Below are mean nearest-neighbour distance and density of 12 crystals of space group P4/mmm. None of the values is measured. They were computed in UPET with PET-OMat-S. The formula determines the mean atomic mass. No calculation was involved.

| crystal | mean nearest-neighbour distance (Å) | density (g/cm³) | mean atomic mass (u) |
|---|---|---|---|
| TaMoN2 | 2.1885 | 12.029 | 76.23 |
| PdIrSi2 | 2.6254 | 10.596 | 88.70 |
| InSn | 3.2465 | 6.923 | 116.76 |
| Cr2CN | 2.0518 | 6.203 | 32.50 |
| MnGa2Ir | 2.6440 | 11.388 | 96.65 |
| Mn3Ga4Ni9 | 2.5169 | 8.486 | 60.75 |
| MgZnSeS | 2.6424 | 4.431 | 50.18 |
| HfNbCN | 2.2500 | 10.640 | 74.35 |
| MnCuTe2 | 2.7990 | 7.015 | 93.42 |
| AlTlSeS | 2.7988 | 6.080 | 85.60 |
| ZrHfNbCN2 | 2.2440 | 9.377 | 67.11 |
| HfRuN2 | 2.1990 | 11.798 | 76.89 |

Sorting by mean atomic mass roughly sorts by mean nearest-neighbour distance too. The crystals with a higher mean atomic mass mostly show a larger mean nearest-neighbour distance. HfRuN2 and MgZnSeS form an exception. HfRuN2 has a higher mean atomic mass (76.89 u against 50.18 u). Its mean nearest-neighbour distance is smaller all the same (2.1990 Å against 2.6424 Å). The largest mean nearest-neighbour distance belongs to InSn, at 3.2465 Å. The smallest belongs to Cr2CN, at 2.0518 Å.